Here we look at 13 point defects in crystals that contain tellurium. Their change in volume per atom and density of states near the Fermi level were calculated with HSE06, using the unnamed code, and are given in the table.

\begin{tabular}{lrrrr}
\hline
crystal & crystal structure & defect & change in volume (\%) & DOS within 0.4 eV of the Fermi level (states/eV per atom) \\
\hline
ScInTe2 & R3m & As-doped, cell of 28 atoms & -2.22 & 0.10 \\
La2SbTe3 & P4/nmm & 16.7\% P & -4.05 & 0.14 \\
ZrTe & WC type & Hf-doped, cell of 36 atoms & -0.12 & 0.14 \\
Ag2HgSnTe2Se2 & Fmm2 & In-doped, cell of 32 atoms & -0.45 & 0.19 \\
PtTe2 & CdI2 type & S-doped, cell of 27 atoms & -0.07 & 0.29 \\
La4InTe3 & I4/mmm & Ga-doped, cell of 32 atoms & -0.72 & 0.33 \\
NbTe2 & C2/m & Bi-doped, cell of 27 atoms & -0.36 & 0.34 \\
GaTe & rock salt & Se-doped, cell of 32 atoms & -1.13 & 0.34 \\
PdTe2 & CdI2 type & 5.56\% I & 0.78 & 0.39 \\
InTe & rock salt & Al-doped, cell of 32 atoms & -0.78 & 0.39 \\
PdTe & NiAs type & P-doped, cell of 32 atoms & -1.62 & 0.40 \\
Hf5Te4 & I4/m & I-doped, cell of 27 atoms & -0.11 & 0.43 \\
Zr5Te4 & I4/m & 4\% Ta & -0.61 & 0.49 \\
\hline
\end{tabular}

The density of states near the Fermi level ranges from 0.10 states/eV per atom for As-doped ScInTe2 up to 0.49 states/eV per atom for Zr5Te4 with 4% Ta. For these crystals, the change in volume per atom does not follow the density of states near the Fermi level in any obvious way.